Volume per atom and formation energy across a set of crystals of space group Amm2

The workflow computed volume per atom and formation energy for 7 crystals of space group Amm2. It used r2SCAN+rVV10 as the method and the unnamed code as the program. The results are collected in the following table.

| crystal | volume per atom (Å³) | formation energy (eV/atom) |
|---|---|---|
| Al2PN | 16.90 | -0.430 |
| NbSn2BiO6 | 16.15 | -1.793 |
| GaB2As2P | 19.99 | 0.272 |
| Ga2PN | 18.00 | 0.034 |
| MgZnCd2O4 | 14.40 | -1.690 |
| Li12Ga4SO11 | 10.61 | -1.874 |
| B2PN | 12.56 | -0.275 |

Crystals with a larger volume per atom mostly have a higher formation energy as well. The tendency does not hold for every pair. For NbSn2BiO6, the volume per atom is larger than for B2PN (16.15 Å³ and 12.56 Å³), but the formation energy is lower (-1.793 eV/atom and -0.275 eV/atom).